This table lists the maximum shift of a host atom and defect formation energy of 10 point defects in crystals that contain hafnium, as calculated with SevenNet-0 in SevenNet 0.13.0.

| crystal | crystal structure | defect | max. shift of a host atom (Å) | defect formation energy (eV) |
|---|---|---|---|---|
| Hf2AlN | P6_3/mmc | H interstitial, cell of 33 atoms | 0.2 | 0.022 |
| HfSiC2 | R3m | C interstitial, +2.25% biaxial strain in the (0001) plane, cell of 29 atoms | 0.6 | 1.028 |
| HfTi2TaSi8 | Pm | Si vacancy (site 3 of 8), cell of 23 atoms | 0.3 | 1.110 |
| Hf2Pd | I4/mmm | Pd-on-Hf antisite, cell of 27 atoms | 0.2 | 1.465 |
| HfTi2 | P-3m1 | Ti vacancy (next to 3 Hf and 9 Ti), cell of 23 atoms | 0.2 | 1.917 |
| Hf4Ni4Si3Ge | P-43m | Ge interstitial, cell of 25 atoms | 0.2 | 2.023 |
| HfTiN2 | Cmmm | Ti vacancy (site 2 of 2), cell of 23 atoms | 0.1 | 2.968 |
| ZrHfTi2O8 | I-4 | O vacancy (site 2 of 2), cell of 23 atoms | 0.2 | 5.830 |
| HfSi4GeN8 | I-4 | Si vacancy, cell of 27 atoms | 0.6 | 9.706 |
| HfO2 | P4_2/nmc | Hf interstitial, −3% biaxial strain in the (001) plane, cell of 25 atoms | 0.3 | 16.539 |

For this set of crystals, defect formation energy and maximum shift of a host atom vary without any clear connection. The highest defect formation energy in the table belongs to the Hf interstitial in HfO2 (16.539 eV), the lowest to the H interstitial in Hf2AlN (0.022 eV). The defects are neutral, and their energies are for atoms exchanged with the pure elements.